**Films that contain hafnium and their calculated surface energy, mean nearest-neighbour distance and work function**

The table below lists 11 films that contain hafnium with their surface energy, mean nearest-neighbour distance and work function. All of these values come from PBE calculations run in VASP.

| crystal | crystal structure | film | surface energy (J/m²) | mean nearest-neighbour distance (Å) | work function (eV) |
|---|---|---|---|---|---|
| HfNiSn(110) | half-Heusler | 8.6 Å | 1.882 | 2.5645 | 4.16 |
| HfTiN2(110) | P4/mmm | 8.8 Å | 1.363 | 2.1177 | 2.33 |
| HfW(100) | Cmmm | 6.7 Å | 2.289 | 2.7206 | 3.60 |
| HfNi(001) | Cmcm | 6.1 Å | 2.043 | 2.5715 | 3.89 |
| HfTiSi2(010) | P2_1/m | 9.3 Å | 1.843 | 2.5093 | 3.72 |
| ZrHfN(010) | Cmmm | 7.7 Å | 2.084 | 2.2206 | 3.31 |
| Hf2CN(110) | P4/mmm | 6.9 Å | 1.572 | 2.2429 | 2.86 |
| Hf2AlNi2(100) | P4/mbm | 7.0 Å | 2.143 | 2.5638 | 3.88 |
| HfSi(001) | Pnma | 10.5 Å | 2.325 | 2.5648 | 4.04 |
| Hf2NbN3(10-10) | P-3m1 | 5.5 Å | 2.368 | 2.0682 | 4.11 |
| Zr2HfN3(110) | I4/mmm | 6.9 Å | 1.395 | 2.2117 | 2.21 |

Roughly speaking, the crystals that have the larger work function are also the ones with the higher surface energy, though there are exceptions. Not every pair fits. For HfNiSn(110) the work function is 4.16 eV and for HfW(100) it is 3.60 eV, so HfNiSn(110) is ahead there. Its surface energy, however, is lower: 1.882 J/m² for HfNiSn(110), 2.289 J/m² for HfW(100).